### Distance to the site's neighbours and change in volume per atom for a set of vanadium-doped crystals that contain nickel

The values of distance to the site's neighbours and change in volume per atom in this table are calculated, not measured. They come from PBEsol runs in the unnamed code for 8 vanadium-doped crystals that contain nickel.

```
crystal     crystal structure                     defect  mean distance to neighbours (Å)  change in volume (%)
TiNiO3                    R-3  V-doped, cell of 40 atoms                             1.93                -0.534
Ni                        fcc  V-doped, cell of 27 atoms                             2.44                 0.344
TiNiSi2                  Pmmm  V-doped, cell of 32 atoms                             2.57                -0.770
TaCo3Ni3Mo               Amm2  V-doped, cell of 32 atoms                             2.50                -1.139
NiO                      R-3m  V-doped, cell of 52 atoms                             2.03                 0.572
Mn2CoNi9               P4/mmm  V-doped, cell of 48 atoms                             2.46                -0.110
Ta2Ni3                 P4/nmm  V-doped, cell of 40 atoms                             2.51                -0.850
MnNi3              Cu3Au type  V-doped, cell of 32 atoms                             2.46                 0.095
```

- The distance to the site's neighbours ranges from 1.93 Å for V-doped TiNiO3 to 2.57 Å for V-doped TiNiSi2.
- Where the change in volume per atom is larger, the distance to the site's neighbours is mostly smaller.
- Compare V-doped Ni with V-doped TiNiO3. The change in volume per atom of V-doped Ni is larger, at 0.344 % versus -0.534 %. Its distance to the site's neighbours, at 2.44 Å versus 1.93 Å, is larger all the same.